**Table of band gaps for crystals that contain oxygen**

For 15 crystals that contain oxygen, this entry gives band gaps as obtained from HSE03 calculations in VASP. The geometries used here come from an earlier relaxation with PBEsol. The mean atomic mass is not a calculated result. It follows from the chemical formula.

| crystal | structure | band gap (eV) | mean atomic mass (u) |
|---|---|---|---|
| Li2TaNbO6 | R3 | 4.723 | 38.4 |
| Bi2SO2 | I4/mmm | 1.361 | 96.4 |
| AlGaIn2O6 | R3 | 3.521 | 42.2 |
| ScInO3 | P6_3/mmc | 3.690 | 41.6 |
| NbO2 | I4_1/a | 0.929 | 41.6 |
| Zn2In2CdO6 | R3m | 1.504 | 51.7 |
| ScGa3O6 | R3 | 4.750 | 35.0 |
| Ba2NbFeO6 | P4/mmm | 0.000 | 51.9 |
| Gd2SO2 | P-3m1 | 3.901 | 75.7 |
| TaSbO5 | Pmmm | 1.966 | 54.7 |
| Na2SO4 | Fddd | 6.738 | 20.3 |
| ScAlGa2O6 | R3 | 5.552 | 30.7 |
| CuScO2 | P6_3/mmc | 3.521 | 35.1 |
| Mg5ZnO6 | P-3m1 | 5.047 | 23.6 |
| WMoO6 | P2_1 | 2.160 | 47.0 |

Between Ba2NbFeO6, at 0.000 eV, and Na2SO4, at 6.738 eV, lie all other band gaps of the table. The mean atomic mass and the band gap mostly move in opposite directions in this table. Compared with NbO2, Gd2SO2 has a higher mean atomic mass, 75.7 u against 41.6 u. Even so, its band gap of 3.901 eV is larger than that of NbO2, 0.929 eV.